Crystals of space group P-43m: minimum direct gap and minimum optical phonon frequency

For 14 crystals of space group P-43m, the table gives minimum direct gap and minimum optical phonon frequency. Everything in it was computed with PBEsol in GPAW.

```
crystal	minimum direct gap (eV)	min. optical phonon at Γ (cm⁻¹)
Mg4TiN4	2.70	199
Na3CaLuSe4	2.55	31
TaCu3S4	2.30	88
TaCu3Se4	1.96	73
K4SnS4	1.96	47
TaCu3Te4	1.55	62
Al3InAs4	1.30	66
Si3C5	1.26	374
VCu3Te4	0.89	61
Cu4NCl	0.86	-40
TiSi3Ge4	0.52	66
Cd4TeSe3	0.42	39
Si5Ge3	0.39	92
SiGe7	0.33	70
```

Mg4TiN4 has the largest minimum direct gap in the table (2.70 eV), and SiGe7 has the smallest minimum direct gap (0.33 eV). I don't see any clear relation between the minimum direct gap and the minimum optical phonon frequency in this table.

The mean minimum direct gap is 0.41 eV among the 3 crystals that contain germanium and 1.61 eV among the remaining ones. Look at TaCu3S4 2.30 eV, TaCu3Se4 1.96 eV, TaCu3Te4 1.55 eV: one element changes down a group, and the minimum direct gap decreases every time. Quick note on reading the table: a negative frequency there is really an imaginary one, and it means the structure is not stable in this form.